# Results for crystals that contain oxygen: net spin moments per atom

Calculated net spin moments per atom for 10 crystals that contain oxygen are tabulated here. Method: PBE, program: VASP. Relaxation was done separately, with PBEsol, ahead of these calculations. Unlike the other columns, the mean atomic mass needs no calculation: the formula fixes it.

```
crystal    structure  net moment per atom (μB)  mean atomic mass (u)
Na2IrO3         C2/m                      0.17                  47.7
LiFeO2          R-3m                      0.25                  23.7
La2AlFeO6     P4/mmm                      0.12                  45.7
La2AlRuO6     P4/mmm                      0.06                  50.2
FeCO3           R-3c                      0.80                  23.2
ZrTiNb2O8     I4/mmm                      0.04                  37.7
La2TiBiO6         R3                      0.10                  63.1
La2ScFeO6        R-3                      0.22                  47.5
MgMn4O8         R-3m                      0.77                  28.6
NbVO4         Pmn2_1                      0.33                  34.6
```

In most cases a higher mean atomic mass comes with a smaller net spin moment per atom. The comparison between Na2IrO3 and ZrTiNb2O8 breaks the pattern. The mean atomic mass is 47.7 u for Na2IrO3 and 37.7 u for ZrTiNb2O8, but the net spin moment per atom of Na2IrO3, 0.17 μB, is larger than the 0.04 μB found for ZrTiNb2O8.

Of the entries, 4 contain lanthanum. Their net spin moment per atom averages 0.12 μB, that of the others 0.39 μB. The net spin moment per atom is largest for FeCO3 and smallest for ZrTiNb2O8, at 0.80 μB and 0.04 μB.